The table below lists the surface energy, work function, band gap and mean nearest-neighbour distance of 8 films that contain antimony, which I calculated with PBEsol in VASP 6.6.1.

```
crystal            crystal structure    film  surface energy (J/m²)  work function (eV)  band gap (eV)  mean nearest-neighbour distance (Å)
CeCuSb2(100)                  P4/nmm   4.3 Å                  0.939                3.88            0.0                                 2.76
Ga2InBiSb2(11-20)               P3m1   6.7 Å                  0.466                4.48            0.0                                 2.70
PdSb(11-20)                NiAs type   6.1 Å                  0.978                4.62            0.0                                 2.65
CrSb2(001)                      Pnnm   6.3 Å                  0.972                4.24            0.0                                 2.62
CdAgSb(110)             half-Heusler  11.6 Å                  0.643                4.57            0.0                                 2.80
ScNi2Sb(110)                 Heusler   6.5 Å                  1.283                3.99            0.0                                 2.60
B5SbAs4(11-20)                   R3m   5.2 Å                  1.518                5.43            0.0                                 2.06
InPt4Sb(010)                    C2/m   4.0 Å                  1.547                4.89            0.0                                 2.54
```

As a rough rule, the larger the mean nearest-neighbour distance, the lower the surface energy, with some exceptions. Not every pair fits. For CeCuSb2(100) and Ga2InBiSb2(11-20) the mean nearest-neighbour distance is 2.76 Å and 2.70 Å, the surface energy 0.939 J/m² and 0.466 J/m², so CeCuSb2(100) has the higher surface energy in spite of its larger mean nearest-neighbour distance. If we sort the table by surface energy, Ga2InBiSb2(11-20) comes at one end with 0.466 J/m² and InPt4Sb(010) at the other with 1.547 J/m².